For 7 crystals of three elements, the band gap on the k-point mesh and net spin moment per atom are given in the following table. The values were obtained from calculations with PBE+U in VASP. Gaps under 0.1 eV are given as zero.

| crystal | gap on the k-point mesh (eV) | net moment per atom (μB) |
|---|---|---|
| GdMn2F8 (I-42m) | 0.00 | 1.5 |
| LaGdP10 (P2_1/m) | 0.11 | 0.6 |
| TaCoO4 (I4_1md) | 1.09 | 0.0 |
| CoIO4 (Pnma) | 1.17 | 0.0 |
| CoAu2F8 (P2_1/c) | 1.66 | 0.0 |
| BiVO4 (I4_1/a) | 2.35 | 0.0 |
| LiCrF4 (C2/c) | 3.84 | 0.0 |

It can be seen that band gap on the k-point mesh and net spin moment per atom mostly run in opposite directions: the crystals with a larger band gap on the k-point mesh usually have a smaller net spin moment per atom. The smallest band gap on the k-point mesh in this set, 0.00 eV, belongs to GdMn2F8, and the largest band gap on the k-point mesh, 3.84 eV, belongs to LiCrF4.